Crystals of three elements compared by Poisson's ratio, longitudinal speed of sound, volume per atom and Young's modulus

Here are 8 crystals of three elements, each with its Poisson's ratio, longitudinal speed of sound, volume per atom and Young's modulus. None of these numbers is measured. They come from PET-OMat-S calculations that I ran in UPET.

```
crystal            Poisson's ratio  longitudinal speed of sound (km/s)  volume per atom (Å³)  Young's modulus (GPa)
CoIr3W2 (R-3m)                0.27                               5.208                  14.7                 412.46
MoCS (Cmc2_1)                 0.24                               7.774                  11.8                 332.57
TaW2Mo2 (C2/m)                0.32                               5.159                  16.4                 282.35
VMoAs2 (P3m1)                 0.24                               6.013                  15.8                 238.06
Si6Ge5Sn (P31m)               0.22                               5.786                  22.9                 115.79
Mg3Te2S (C2/m)                0.24                               4.777                  23.7                  80.94
SnPb4Se5 (I4/mmm)             0.28                               3.108                  29.6                  57.25
Au5Pd3Sn8 (P-3m1)             0.40                               3.086                  22.6                  45.29
```

Crystals with a larger volume per atom mostly turn out to have a lower Young's modulus. The tendency does not hold for Mg3Te2S compared with Au5Pd3Sn8. Although the volume per atom of Mg3Te2S is larger (23.7 Å³ against 22.6 Å³), its Young's modulus, 80.94 GPa, is higher than the 45.29 GPa of Au5Pd3Sn8.

If I separate the 3 crystals that contain tin from the others, their mean volume per atom comes to 25.0 Å³, compared with 16.5 Å³. SnPb4Se5 has the largest volume per atom here (29.6 Å³), while MoCS sits at the other end with 11.8 Å³.